# Crystals of space group P3m1 that contain nitrogen: bulk modulus and density

For 18 crystals of space group P3m1 that contain nitrogen, the table gives the bulk modulus and density as calculated with PET-OMat-S using UPET 0.3.1. The column of mean atomic mass is taken from the formula of each crystal.

| crystal | bulk modulus (GPa) | mean atomic mass (u) | density (g/cm³) |
|---|---|---|---|
| ZrTiVN3 | 245 | 39 | 6.3 |
| Y2ScAlIn4N8 | 121 | 51 | 5.4 |
| Al3GaB2N6 | 217 | 21 | 3.8 |
| HfMoN2 | 272 | 76 | 11.3 |
| MgSiN2 | 145 | 20 | 3.0 |
| Cr2Mo2CN3 | 313 | 44 | 7.8 |
| In8Sb3As4N | 43 | 100 | 5.4 |
| ScIn2N3 | 126 | 53 | 5.6 |
| CrW3CN3 | 341 | 82 | 13.8 |
| Al2B2P3N | 122 | 23 | 2.8 |
| Al3PN2 | 129 | 23 | 2.9 |
| Y3Al2GaN6 | 126 | 40 | 4.5 |
| HfTiMoN3 | 250 | 61 | 9.6 |
| TiNbN | 204 | 52 | 6.5 |
| AlGa2AsN2 | 106 | 45 | 5.0 |
| Cr2W2PN3 | 237 | 68 | 11.0 |
| ZrMoCN | 261 | 53 | 7.9 |
| Ta3VN2 | 247 | 104 | 13.4 |

Of the crystals listed, CrW3CN3 has the highest bulk modulus, at 341 GPa, and In8Sb3As4N the lowest, at 43 GPa. A higher bulk modulus mostly goes with a higher density. Al3PN2 runs against this: its bulk modulus is higher than that of In8Sb3As4N (129 GPa against 43 GPa), yet its density is lower (2.9 g/cm³ against 5.4 g/cm³). For ZrTiVN3 and Ta3VN2, the bulk modulus is close, at 245 GPa and 247 GPa. The density, at 6.3 g/cm³ and 13.4 g/cm³, is not.